For 16 point defects in crystals that contain aluminium I calculated the defect formation energy and maximum gap near the Fermi level with PBEsol, using Quantum ESPRESSO, and collected the results in the table below.

| crystal | crystal structure | defect | defect formation energy (eV) | max. gap near the Fermi level (eV) |
|---|---|---|---|---|
| Al3GaO6 | R3 | Ga-on-Al antisite (site 2 of 3), cell of 40 atoms | 3.0 | 4.685 |
| ScAlGa2N4 | P-42m | Sc-on-Al antisite, cell of 32 atoms | -0.3 | 2.507 |
| AlGa2InO6 | R3 | Al vacancy, cell of 39 atoms | 12.6 | 2.474 |
| YAlIn2O6 | R3 | H interstitial, cell of 41 atoms | 1.6 | 2.383 |
| Al2GaB3N6 | Cm | N vacancy (next to 2 Al and 2 B), cell of 35 atoms | 4.1 | 1.511 |
| Sc2AlIn2N5 | Imm2 | Sc vacancy (site 2 of 2), cell of 29 atoms | 9.1 | 1.474 |
| GaAlP2 | P-4m2 | Al-on-Ga antisite, cell of 32 atoms | -0.3 | 1.470 |
| Al2GaAs3 | Cc | Ga vacancy, cell of 35 atoms | 3.7 | 1.157 |
| AlGa2As2P | I-4m2 | Al vacancy, cell of 29 atoms | 3.7 | 1.016 |
| AlInCdO4 | R3m | Al-on-In antisite, cell of 28 atoms | -2.6 | 0.968 |
| Al3GaIn2N6 | Cm | In vacancy (site 2 of 2), cell of 35 atoms | 6.1 | 0.922 |
| MgTiAlInN4 | P3m1 | N vacancy (next to 1 Al, 1 In and 3 Mg), cell of 31 atoms | 1.7 | 0.850 |
| YSc4Al2N7 | Cm | Sc vacancy (site 4 of 4), cell of 41 atoms | 9.2 | 0.654 |
| AlAs | wurtzite | As interstitial, cell of 37 atoms | 3.5 | 0.614 |
| Al2Ga4SbP5 | Cm | Ga vacancy (site 2 of 4), cell of 23 atoms | 3.7 | 0.531 |
| YSc2Al3N6 | C2/m | N vacancy (site 2 of 2), cell of 35 atoms | 3.7 | 0.453 |

Of all the entries, the Al-on-In antisite in AlInCdO4 has the lowest defect formation energy (-2.6 eV), while the Al vacancy in AlGa2InO6 has the highest (12.6 eV). If you compare the maximum gap near the Fermi level column with the defect formation energy column, there is no clear pattern between them in this set. For clarity: the defects carry no charge, and the energies assume atoms are exchanged with the pure elements.